The table lists elastic constant C11 and maximum zone-centre phonon frequency without LO shift for 8 crystals of space group Fd-3m. All values were calculated with MACE-MPA-0 in MACE 0.3.16.

```
crystal	C11 (GPa)	max. phonon at Γ, no LO shift (cm⁻¹)
Lu2Si2O7	430	794.18
Sc2Sn2O7	388	751.47
CdNiO2	281	497.49
Hf3N4	278	691.42
Sn2Sb2O7	258	693.19
NaTe2O6	138	515.52
AuO2	123	489.37
Si3Sb4	60	286.01
```

The maximum zone-centre phonon frequency without LO shift ranges from 286.01 cm⁻¹ for Si3Sb4 to 794.18 cm⁻¹ for Lu2Si2O7. In most cases, the crystal with the higher maximum zone-centre phonon frequency without LO shift also has the higher elastic constant C11.

An exception: Sn2Sb2O7 has a higher maximum zone-centre phonon frequency without LO shift than CdNiO2 (693.19 cm⁻¹ against 497.49 cm⁻¹), yet its elastic constant C11 of 258 GPa is lower than the 281 GPa of CdNiO2. CdNiO2 and AuO2 are close in maximum zone-centre phonon frequency without LO shift (497.49 cm⁻¹, 489.37 cm⁻¹) but not in elastic constant C11 (281 GPa, 123 GPa).